We ran SevenNet-0+D3(BJ) in SevenNet 0.13.0 on 10 hydrogen interstitials. What came out is the maximum shift of a host atom and defect formation energy you see in the table.

```
crystal       crystal structure                            defect  max. shift of a host atom (Å)  defect formation energy (eV)
GaIn2N3                    P3m1  H interstitial, cell of 37 atoms                            0.6                          0.22
WSe2                   P6_3/mmc  H interstitial, cell of 25 atoms                            0.1                          0.96
Ge3N4                    P6_3/m  H interstitial, cell of 29 atoms                            0.3                          0.36
MoSe2                  P6_3/mmc  H interstitial, cell of 25 atoms                            0.1                          0.78
BN                     wurtzite  H interstitial, cell of 37 atoms                            0.4                          1.41
PtS2                  CdI2 type  H interstitial, cell of 28 atoms                            0.4                          0.38
Al2Ga3BSb5As                 Cm  H interstitial, cell of 25 atoms                            0.6                         -0.20
NaF                   rock salt  H interstitial, cell of 33 atoms                            0.1                          2.62
Mo4SeS7                    P3m1  H interstitial, cell of 49 atoms                            0.1                          0.93
Se                       P3_121  H interstitial, cell of 28 atoms                            0.6                          0.35
```

Now compare the maximum shift of a host atom with the defect formation energy. A larger maximum shift of a host atom mostly comes with a lower defect formation energy. But look at the H interstitial in BN and the H interstitial in MoSe2. The H interstitial in BN has the larger maximum shift of a host atom, 0.4 Å against 0.1 Å. Yet its defect formation energy is higher: 1.41 eV against 0.78 eV. For the defect formation energy, the two ends are the H interstitial in NaF at 2.62 eV and the H interstitial in Al2Ga3BSb5As at -0.20 eV. These are neutral defects. Any atom added or removed comes from or goes to the pure element.